Calculations with PBE in VASP were carried out for 12 silver-doped crystals that contain oxygen, and the resulting change in volume per atom and maximum atomic spin moment are collected below.

```
crystal   crystal structure                      defect  change in volume (%)  max. spin moment of an atom (μB)
Mn3Zn2O8             P6_3mc  Ag-doped, cell of 26 atoms                  3.29                               2.8
SiO2                  I-42d  Ag-doped, cell of 24 atoms                  4.11                               0.8
MgNi2O4              I4_1/a  Ag-doped, cell of 28 atoms                  1.88                               0.7
MgSiO3                 C2/m  Ag-doped, cell of 30 atoms                  2.98                               0.4
Mg3Zn2O5               R-3m  Ag-doped, cell of 40 atoms                  1.92                               0.4
AlInCdO4                R3m  Ag-doped, cell of 28 atoms                 -0.39                               0.3
MgZn3O4                P3m1  Ag-doped, cell of 32 atoms                  1.93                               0.3
CdO             zinc blende  Ag-doped, cell of 32 atoms                 -0.11                               0.3
MgZnO2                 P3m1  Ag-doped, cell of 36 atoms                  1.65                               0.3
Si3GeO8                  C2  Ag-doped, cell of 24 atoms                  0.63                               0.2
TiSiO4                  I-4  Ag-doped, cell of 24 atoms                 -5.53                               0.1
SrCu2O2            I4_1/amd  Ag-doped, cell of 30 atoms                  0.23                               0.1
```

Crystals with a larger change in volume per atom tend to have a larger maximum atomic spin moment as well, though not without exceptions. An exception is seen for Ag-doped Si3GeO8 and Ag-doped AlInCdO4: Ag-doped Si3GeO8 has the larger change in volume per atom of the two (0.63 % against -0.39 %), yet its maximum atomic spin moment is smaller (0.2 μB against 0.3 μB).